**Table of bulk modulus and volume per atom for crystals of space group P4/mmm**

This report covers 11 crystals of space group P4/mmm. Their bulk modulus and volume per atom were obtained from SevenNet-l3i5 calculations carried out with SevenNet.

| crystal | bulk modulus (GPa) | volume per atom (Å³) |
|---|---|---|
| NaEuCd2 | 15 | 30.024 |
| Sn2SeS | 54 | 26.340 |
| RbLaSn2S6 | 55 | 25.534 |
| Mg2AgAu | 71 | 18.279 |
| Al8NiCuMo2 | 112 | 17.506 |
| Fe3Pt2 | 76 | 13.509 |
| TiNbPb2O6 | 161 | 13.242 |
| Ba2TiMnO6 | 147 | 12.983 |
| HfTaC2 | 288 | 11.846 |
| TiTaC2 | 292 | 10.765 |
| Hf3Ti5N8 | 269 | 10.502 |

TiTaC2 has the highest bulk modulus in the table, at 292 GPa, and NaEuCd2 has the lowest bulk modulus, at 15 GPa. The bulk modulus and the volume per atom broadly run against each other here. Where the bulk modulus is higher, the volume per atom is mostly smaller.

An example that breaks the trend is Al8NiCuMo2, which has a higher bulk modulus than Fe3Pt2 (112 GPa and 76 GPa) but a volume per atom that is larger (17.506 Å³ and 13.509 Å³). The mean bulk modulus is 217 GPa among the 4 crystals that contain titanium and 96 GPa among the rest.